For 10 crystals of space group P4/mmm that contain tellurium, the mean nearest-neighbour distance, elastic constant C13, Young's modulus and elastic constant C12 were calculated with PET-OMAD-S, using UPET. The values are given in the table below.

```
crystal      mean nearest-neighbour distance (Å)  C13 (GPa)  Young's modulus (GPa)  C12 (GPa)
Pb4Te2SeS                                  3.125       7.28                  56.71          6
SnPb3Te3Se                                 3.104       1.30                  51.32         49
GeSnTe2                                    3.047       4.73                  65.02         58
Cd2Sn2TeSe3                                2.928      23.52                  63.37         27
HgSnTeSe                                   2.891      30.35                  53.61         47
PtPbTeSe                                   2.857      20.22                  69.51        110
Zn3SnTe4                                   2.826      31.02                  53.88         49
HgPtTeSe                                   2.792      55.15                  70.17        115
CdPtTeSe                                   2.780      46.16                  76.93        112
ZnPtTeSe                                   2.678      50.20                  87.96        108
```

As a rule, the crystals with the higher elastic constant C13 are those with the smaller mean nearest-neighbour distance. An exception is found in Pb4Te2SeS and SnPb3Te3Se: Pb4Te2SeS has the higher elastic constant C13 of the two (7.28 GPa against 1.30 GPa), yet its mean nearest-neighbour distance is larger than that of SnPb3Te3Se (3.125 Å against 3.104 Å). Along ZnPtTeSe 2.678 Å, CdPtTeSe 2.780 Å, HgPtTeSe 2.792 Å, where only one element moves down its group, each step is accompanied by a rise in the mean nearest-neighbour distance. The calculations do not establish that every crystal listed can be made. Some are hypothetical and exist only on paper.